This section treats 11 crystals that contain indium. The table gives their c-axis lattice thermal conductivity at 300 K, minimum optical phonon frequency and mean nearest-neighbour distance, each computed with PBEsol in the unnamed code.

\begin{tabular}{lrrrr}
\hline
crystal & structure & c-axis lattice thermal conductivity at 300 K (W/(m K)) & min. optical phonon at Γ (cm⁻¹) & mean nearest-neighbour distance (Å) \\
\hline
InN & wurtzite & 136.8 & 83.8 & 2.1562 \\
GaIn3N4 & P3m1 & 46.0 & 64.0 & 2.0721 \\
GaIn5N6 & P3m1 & 37.7 & 47.6 & 2.0994 \\
GaIn5P6 & P3m1 & 30.8 & 34.8 & 2.4946 \\
InP & P4\_2/mnm & 27.0 & 18.9 & 2.5266 \\
InAs & wurtzite & 23.5 & 38.2 & 2.6335 \\
GaIn3As4 & P3m1 & 13.0 & 35.1 & 2.5650 \\
GaIn5As6 & P3m1 & 11.4 & 27.9 & 2.5880 \\
InSb & wurtzite & 11.0 & 28.2 & 2.8196 \\
InPO4 & I4\_1/amd & 8.5 & 97.9 & 1.6626 \\
GaIn5Sb6 & P3m1 & 7.3 & 22.1 & 2.7780 \\
\hline
\end{tabular}

On the whole, the minimum optical phonon frequency falls as the mean nearest-neighbour distance rises, although the trend admits exceptions. InAs and InP depart from the trend. With a mean nearest-neighbour distance of 2.6335 Å, InAs exceeds InP (2.5266 Å), yet the minimum optical phonon frequency of InAs, 38.2 cm⁻¹, is higher than that of InP, 18.9 cm⁻¹. For the 3 crystals that contain nitrogen, the minimum optical phonon frequency averages 65.1 cm⁻¹. The remaining crystals average 37.9 cm⁻¹.